Computed substitution energy and distance to the site's neighbours across point defects in crystals that contain phosphorus

Below are 6 point defects in crystals that contain phosphorus with their substitution energy and distance to the site's neighbours, each calculated in VASP 6.6.1 using PBEsol.

```
crystal,crystal structure,defect,substitution energy (eV),mean distance to neighbours (Å)
ZnSiAsP,Cc,"Ge-doped, cell of 32 atoms",0.311,2.38
AgP2,P2_1/c,"Se-doped, cell of 24 atoms",0.785,2.64
Al3Ga3As4P2,P3m1,"Sn-doped, cell of 36 atoms",1.418,2.60
InP,zinc blende,"Ta-doped, cell of 32 atoms",1.604,2.42
SiP2,Pa-3,"B-doped, cell of 24 atoms",1.766,2.08
CoP,Pnma,"Cu-doped, cell of 32 atoms",2.084,2.46
```

Sorted by substitution energy, the crystals show no clear pattern in distance to the site's neighbours. The substitution energy ranges from 0.311 eV for Ge-doped ZnSiAsP to 2.084 eV for Cu-doped CoP.